Table of work function, maximum atomic spin moment and density of states near the Fermi level for films with (110) faces

We calculated the work function, maximum atomic spin moment and density of states near the Fermi level of 12 films with (110) faces with PBEsol. The calculations were run in GPAW. The results are in the table.

| crystal | crystal structure | film | work function (eV) | max. spin moment of an atom (μB) | DOS within 0.2 eV of the Fermi level (states/eV per atom) |
|---|---|---|---|---|---|
| CoPt(110) | – | 8 Å, Co at the surface | 5.21 | 2.0 | 1.47 |
| FeNi5(110) | Pmmm | 4.0 Å | 5.15 | 2.8 | 1.40 |
| CoNiPd2(110) | Pmm2 | 4.3 Å | 5.14 | 2.0 | 1.25 |
| CoNiPd(110) | I4mm | 9.2 Å | 4.96 | 2.0 | 1.23 |
| Fe3Co2Ni(110) | P4/mmm | 6.0 Å | 4.96 | 2.9 | 0.79 |
| NiCu(110) | P4/mmm | 5.3 Å | 4.95 | 0.8 | 1.16 |
| Co3Ni(110) | P4/mmm | 5.2 Å | 4.89 | 1.9 | 1.46 |
| Fe2NiSi(110) | F-43m | 3.9 Å | 4.88 | 2.7 | 0.78 |
| FeCo2Ge(110) | Heusler | 8.0 Å | 4.84 | 2.9 | 0.59 |
| CoGe(110) | CsCl type | 8.2 Å | 4.70 | 0.3 | 0.82 |
| AlFe(110) | CsCl type | 8.3 Å | 4.63 | 1.9 | 0.94 |
| TiFeCo2(110) | – | 8 Å, Ti at the surface | 4.36 | 2.6 | 0.76 |

The work function is largest for CoPt(110), at 5.21 eV. It is smallest for TiFeCo2(110), at 4.36 eV. There is a trend in the table. Crystals with a larger work function tend to have a higher density of states near the Fermi level. Fe2NiSi(110) does not fit the trend when compared with AlFe(110). It has the larger work function of the two (4.88 eV and 4.63 eV). However, its density of states near the Fermi level is lower (0.78 states/eV per atom and 0.94 states/eV per atom). CoNiPd(110) and Co3Ni(110) are also an exception. CoNiPd(110) has the larger work function (4.96 eV against 4.89 eV), but its density of states near the Fermi level is lower (1.23 states/eV per atom against 1.46 states/eV per atom). We split the table into two groups. The 7 crystals that contain nickel have a mean work function of 4.99 eV. The others average 4.75 eV.